Surface energy and mean nearest-neighbour distance for films that contain oxygen

I computed surface energy and mean nearest-neighbour distance for 10 films that contain oxygen with SevenNet-l3i5, using SevenNet 0.13.0. The results are in the table.

```
crystal          crystal structure    film  surface energy (J/m²)  mean nearest-neighbour distance (Å)
InAuO2(10-10)                 R-3m   4.8 Å                  1.100                               2.0386
ScInCdO4(11-20)                R3m   3.5 Å                  0.754                               2.0659
ScAlO3(100)                   C2/m   6.2 Å                  0.512                               1.8445
Ca2Ge3O8(110)                 C2/m  15.4 Å                  0.796                               1.9168
CaMoO4(001)                 I4_1/a  11.3 Å                  0.378                               1.9044
LiInSi2O6(001)                C2/c   5.1 Å                  1.167                               1.6990
ZnGeO3(10-11)                  R-3   4.1 Å                  0.639                               1.9118
Lu2O3(0001)                  P-3m1  16.9 Å                  0.759                               2.2229
Al2O3(100)                    C2/m   5.8 Å                  0.592                               1.7991
SnO2(0001)                  P3_221  10.6 Å                  0.498                               1.9604
```

The surface energy ranges from 0.378 J/m² for CaMoO4(001) to 1.167 J/m² for LiInSi2O6(001). The surface energy and the mean nearest-neighbour distance show no clear connection here. Averaged over the 3 crystals that contain indium, the surface energy is 1.007 J/m². For the others it is 0.596 J/m².